Band gaps of crystals that contain gallium from calculation

For 12 crystals that contain gallium, the band gaps listed here were calculated with r2SCAN, using VASP 6.6.1. The structures used here had been relaxed beforehand with PBE. Unlike the other columns, the mean atomic mass comes from the formula, not from the calculations.

| crystal | structure | mean atomic mass (u) | band gap (eV) |
|---|---|---|---|
| GaN | wurtzite | 41.9 | 2.107 |
| AlGaWO6 | P-42_1m | 41.8 | 1.784 |
| AlGaAg2S4 | Aem2 | 55.1 | 0.765 |
| Li2GaInSe4 | Pm | 64.3 | 0.427 |
| GaIn3N4 | P6_3mc | 58.8 | 0.329 |
| Ga4As3N | I-42m | 64.7 | 0.278 |
| GaIn4As3P2 | Imm2 | 81.6 | 0.271 |
| Li2AlGaGe2 | F-43m | 42.6 | 0.209 |
| Al2Ga3In3Sb8 | P3m1 | 98.9 | 0.000 |
| Al3Ga4Sb3As4 | R3m | 73.2 | 0.000 |
| GaPb6Bi | R-3m | 190.2 | 0.000 |
| Ga5SbAs4 | R3m | 77.0 | 0.000 |

For AlGaWO6 and Li2AlGaGe2, the mean atomic mass is close (41.8 u and 42.6 u), whereas the band gap is not (1.784 eV and 0.209 eV). In general, a higher mean atomic mass goes with a smaller band gap, though not in every case. One exception is Li2GaInSe4: its mean atomic mass is higher than that of Li2AlGaGe2 (64.3 u against 42.6 u), yet its band gap, 0.427 eV, is larger than that of Li2AlGaGe2, 0.209 eV. On average, the band gap is 0.000 eV for the 3 crystals that contain antimony, against 0.686 eV for the rest.